Crystals of space group P2/m that contain oxygen: band gaps

For 8 crystals of space group P2/m that contain oxygen, the band gaps were calculated with SCAN in VASP 6.6.1 and collected in the table below. The geometries used here came from an earlier relaxation with PBEsol. The mean atomic mass was not a calculated result. It followed directly from the chemical formula.

```
crystal    mean atomic mass (u)  band gap (eV)
SiGe3O8                      31          2.819
HfSn3O8                      55          2.213
HfTiW2O8                     60          0.000
TaVO5                        45          0.778
TaNb3O8                      49          0.000
Li2CoGeO4                    26          1.400
GaCd2AgO4                    58          0.000
HfTi3O8                      38          2.396
```

A higher mean atomic mass mostly went together with a smaller band gap. An exception was HfSn3O8: its mean atomic mass of 55 u was higher than the 45 u of TaVO5, yet its band gap, 2.213 eV, was larger than that of TaVO5, 0.778 eV. The tendency did not hold for HfTi3O8 and Li2CoGeO4 either. Of the two, HfTi3O8 had the higher mean atomic mass (38 u, against 26 u for Li2CoGeO4), and yet the band gap of HfTi3O8, 2.396 eV, was larger than the 1.400 eV of Li2CoGeO4.